### Values of volume per atom, density and band gap in crystals of space group R-3m that contain selenium

We computed the volume per atom, density and band gap of 10 crystals of space group R-3m that contain selenium at the vdW-DF-cx level in SIESTA, and the table gathers the values. The mean atomic mass needs no calculation beyond the formula of each crystal.

```
crystal   mean atomic mass (u)  volume per atom (Å³)  density (g/cm³)  band gap (eV)
MgZnSe2                  61.91                 20.04            5.129            0.6
Sn2SeS                   87.11                 26.08            5.546            0.0
TlBiSe2                 142.83                 29.99            7.908            0.2
Pb2SeS                  131.36                 27.93            7.810            0.4
MgHgSe2                  95.71                 22.37            7.106            0.0
Sn2TeSe                 111.00                 29.58            6.231            0.0
MgIn2Se4                 81.40                 27.73            4.875            0.3
Ga2Te2Se                 94.72                 25.56            6.154            0.0
MgCdSe2                  73.66                 21.93            5.578            0.7
ScCuSe2                  66.61                 24.88            4.445            0.9
```

The volume per atom ranges from 20.04 Å³ for MgZnSe2 to 29.99 Å³ for TlBiSe2. The volume per atom and the mean atomic mass largely go together in this set: a larger volume per atom usually comes with a higher mean atomic mass. One exception is given by MgIn2Se4 and MgHgSe2: the volume per atom is larger for MgIn2Se4 (27.73 Å³) than for MgHgSe2 (22.37 Å³), while the mean atomic mass is lower for MgIn2Se4 (81.40 u) than for MgHgSe2 (95.71 u). Down the group, the volume per atom increases without interruption: MgZnSe2 20.04 Å³, MgCdSe2 21.93 Å³, MgHgSe2 22.37 Å³.